For 16 silver-doped crystals, the table gives density of states near the Fermi level, substitution energy and change in volume per atom. The values come from PBE calculations that I run in VASP.

\begin{tabular}{lrrrrr}
\hline
crystal & crystal structure & defect & DOS within 0.4 eV of the Fermi level (states/eV per atom) & substitution energy (eV) & change in volume (\%) \\
\hline
Li3FeN2 & Ibam & Ag-doped, cell of 24 atoms & 0.39 & 3.340 & 6.5 \\
CoNiSi4 & P4/mmm & Ag-doped, cell of 24 atoms & 0.21 & 3.226 & 4.3 \\
CoSi2 & fluorite & Ag-doped, cell of 24 atoms & 0.30 & 2.945 & 4.0 \\
Al3NiCu & P3m1 & Ag-doped, cell of 30 atoms & 0.22 & 1.977 & 2.4 \\
Co & fcc & Ag-doped, cell of 27 atoms & 1.09 & 1.371 & 2.3 \\
PdSe2 & Pa-3 & Ag-doped, cell of 24 atoms & 0.56 & 0.592 & 1.9 \\
Al2Ir & P4/mmm & Ag-doped, cell of 24 atoms & 0.37 & 2.855 & 1.6 \\
Mg4P2Se & P4/mmm & Ag-doped, cell of 28 atoms & 0.41 & 1.420 & 0.8 \\
SrZrGa4Pd4 & P4mm & Ag-doped, cell of 30 atoms & 0.59 & 1.052 & 0.7 \\
AlMo3 & Pm-3n & Ag-doped, cell of 32 atoms & 0.48 & 2.516 & 0.6 \\
LaRu2Si2 & I4/mmm & Ag-doped, cell of 25 atoms & 0.49 & 1.512 & 0.5 \\
Ni3Pt & Cu3Au type & Ag-doped, cell of 32 atoms & 1.51 & 1.079 & 0.4 \\
Pt & fcc & Ag-doped, cell of 27 atoms & 1.43 & 0.121 & 0.3 \\
Fe6PdPt & P4/mmm & Ag-doped, cell of 32 atoms & 1.07 & 1.615 & 0.3 \\
LuInCu2 & Heusler & Ag-doped, cell of 32 atoms & 0.39 & 0.719 & -0.4 \\
YMg & CsCl type & Ag-doped, cell of 32 atoms & 1.04 & 0.532 & -1.6 \\
\hline
\end{tabular}

Ag-doped Li3FeN2 has the highest substitution energy in the table, 3.340 eV, and Ag-doped Pt the lowest, 0.121 eV. On the whole, the change in volume per atom rises with the substitution energy: where the substitution energy is higher, the change in volume per atom tends to be larger too.

Compare Ag-doped Fe6PdPt with Ag-doped PdSe2. The substitution energy is 1.615 eV for Ag-doped Fe6PdPt and 0.592 eV for Ag-doped PdSe2. The change in volume per atom is 0.3 % and 1.9 %. So Ag-doped Fe6PdPt has the higher substitution energy and yet the smaller change in volume per atom. Of the crystals in the table, 3 contain silicon. Their mean substitution energy is 2.561 eV, against 1.476 eV for the others.